The table below covers 17 crystals of three elements. Its columns give the densities of states near the Fermi level. None of these values was measured. They come from PW91 calculations in FLEUR. The geometry of each crystal was relaxed earlier, using PBEsol. The mean atomic mass is listed for comparison. It is worked out from the formula alone.

```
crystal                    DOS within 0.2 eV of the Fermi level (states/eV per atom)  mean atomic mass (u)
Co2RhRu (P4/mmm)                                                                1.34                 80.46
NbAlCo2 (P4/mmm)                                                                0.71                 59.44
Ti3TaSi4 (Pmmm)                                                                 0.58                 54.61
Ag5AuSn2 (Amm2)                                                                 0.27                121.72
AgSnAs (P4_2/mmc)                                                               0.31                100.50
Ta3Nb3Sn2 (Pmm2)                                                                1.17                132.37
AgAu2Sn (Amm2)                                                                  0.29                155.13
Si3GeC2 (Imm2)                                                                  0.14                 30.15
TiSiGe (C2/c)                                                                   0.36                 49.53
TiMoC (I-4m2)                                                                   0.58                 51.94
AlCu6Pb (Pmm2)                                                                  0.30                 76.93
Li2Sn2C3 (R3m)                                                                  0.33                 41.05
Nb2PbS (Imm2)                                                                   0.72                106.27
In3Au2Sn (R3m)                                                                  0.36                142.85
CuAgSn (I4mm)                                                                   0.28                 96.71
Sc2AlP3 (P-6m2)                                                                 0.18                 34.97
AlGaO3 (cubic perovskite)                                                       0.42                 28.94
```

Co2RhRu has the highest density of states near the Fermi level in the table, at 1.34 states/eV per atom. Si3GeC2 has the lowest density of states near the Fermi level, at 0.14 states/eV per atom. There is no clear link between the mean atomic mass and the density of states near the Fermi level here.